We calculated the work function, surface energy and density of states near the Fermi level of 14 films that contain zirconium with PBE, running the calculations in Quantum ESPRESSO. The table gathers the results.

| crystal | crystal structure | film | work function (eV) | surface energy (J/m²) | DOS within 0.2 eV of the Fermi level (states/eV per atom) |
|---|---|---|---|---|---|
| ZrTiC2(11-20) | R-3m | 4.8 Å | 3.685 | 3.3 | 0.490 |
| Zr2BC(10-10) | R-3m | 5.8 Å | 3.736 | 3.1 | 0.699 |
| ZrTaCN(11-20) | R3m | 6.4 Å | 3.479 | 2.8 | 0.435 |
| ZrTi5N6(010) | C2/m | 9.2 Å | 3.166 | 2.6 | 0.381 |
| Zr3Ru2WSi3(010) | Amm2 | 5.9 Å | 3.913 | 2.5 | 0.955 |
| ZrSi(010) | Pnma | 7.6 Å | 3.534 | 1.8 | 0.475 |
| Zr4CoAu(100) | I422 | 10.0 Å | 3.127 | 1.7 | 1.396 |
| ZrHfSi4(100) | Pmma | 7.3 Å | 4.283 | 1.5 | 0.412 |
| ZrGe(010) | Pnma | 5.9 Å | 3.687 | 1.5 | 0.394 |
| Zr5CN4(110) | I4/mmm | 9.2 Å | 2.370 | 1.4 | 0.331 |
| ZrNiP2(100) | P4/nmm | 3.6 Å | 4.498 | 1.4 | 0.497 |
| ZrTi2N3(110) | I4/mmm | 4.4 Å | 2.465 | 1.3 | 0.522 |
| Zr2Si3Ge(001) | C2/m | 14.9 Å | 4.211 | 1.2 | 0.242 |
| MgZr2TiBi2(100) | Immm | 6.3 Å | 3.759 | 0.9 | 1.007 |

It is worth checking whether work function and surface energy are related. In this table they show no clear connection.